Films with (100) faces compared by ionisation energy, electron affinity and band gap

The table below gathers 9 films with (100) faces and gives their ionisation energy, electron affinity and band gap, all calculated with PW91 in VASP. All values refer to crystal structures that were relaxed beforehand with PBE.

\begin{tabular}{lrrrrr}
\hline
crystal & crystal structure & film & ionisation energy (eV) & electron affinity (eV) & band gap (eV) \\
\hline
MgSiN2(100) & Pna2\_1 & 10.6 Å & 4.803 & 2.68 & 2.121 \\
Sc5AlN6(100) & C2/m & 6.7 Å & 3.309 & 2.84 & 0.468 \\
Cs2Se3(100) & Cmc2\_1 & 4.1 Å & 4.511 & 3.10 & 1.410 \\
GaAlAs2(100) & Pmn2\_1 & 8.1 Å & 5.408 & 3.86 & 1.549 \\
Pb3SeS2(100) & C2/m & 19.3 Å & 4.536 & 4.09 & 0.450 \\
Pb5Te2Se3(100) & C2/m & 19.4 Å & 4.716 & 4.17 & 0.547 \\
ScSnSe2I(100) & I-4m2 & 9.0 Å & 5.708 & 4.32 & 1.393 \\
BiSbSe3(100) & Pnma & 5.8 Å & 5.453 & 4.53 & 0.919 \\
Ga2O3(100) & C2/m & 18.2 Å & 7.099 & 5.11 & 1.992 \\
\hline
\end{tabular}

In most cases, the crystals with the higher ionisation energy are also the ones with the larger electron affinity. The trend does not always hold. MgSiN2(100) has a higher ionisation energy than Cs2Se3(100) (4.803 eV against 4.511 eV), yet its electron affinity is smaller: 2.68 eV compared with 3.10 eV. Also at odds with the trend are GaAlAs2(100) and Pb5Te2Se3(100). The ionisation energy of GaAlAs2(100) is higher (5.408 eV against 4.716 eV for Pb5Te2Se3(100)), and yet Pb5Te2Se3(100) shows an electron affinity of 4.17 eV while that of GaAlAs2(100) is 3.86 eV, so it is GaAlAs2(100) whose electron affinity is smaller.